The table below lists change in volume per atom, density of states near the Fermi level and distance to the site's neighbours for 9 point defects in crystals that contain cadmium, all calculated with PBEsol in GPAW.

```
crystal    crystal structure                      defect  change in volume (%)  DOS within 0.4 eV of the Fermi level (states/eV per atom)  mean distance to neighbours (Å)
TiZnCdPd                Pmm2                      25% Al                 0.781                                                        0.7                             2.83
Cd3GeS4                  R3m  In-doped, cell of 32 atoms                 0.287                                                        0.1                             2.66
LiCd                   Fd-3m                    12.5% Hg                -0.128                                                        0.3                             2.85
Cd3Ag3Sn2               Pmm2                      25% Ga                -3.365                                                        0.3                             3.01
CdPt3             Cu3Au type  Pb-doped, cell of 32 atoms                 0.913                                                        0.8                             2.85
Li2CdPd              Heusler  Sb-doped, cell of 32 atoms                 2.791                                                        0.3                             2.75
CdSnSe2               P4/mmm  Ga-doped, cell of 32 atoms                -0.052                                                        0.2                             2.97
Cd                       hcp                    6.25% Li                -1.285                                                        0.3                             3.01
CdCuGe                  Ima2  Bi-doped, cell of 24 atoms                 3.037                                                        0.4                             2.82
```

If you compare crystals two at a time, the one with the larger change in volume per atom mostly has the smaller distance to the site's neighbours. The tendency does not hold for Pb-doped CdPt3 and In-doped Cd3GeS4. The change in volume per atom is 0.913 % for Pb-doped CdPt3 and 0.287 % for In-doped Cd3GeS4, while the distance to the site's neighbours is 2.85 Å and 2.66 Å respectively, so the distance to the site's neighbours of Pb-doped CdPt3 is larger. Of all entries, Bi-doped CdCuGe has the largest change in volume per atom, at 3.037 %, and Cd3Ag3Sn2 with 25% Ga the smallest, at -3.365 %.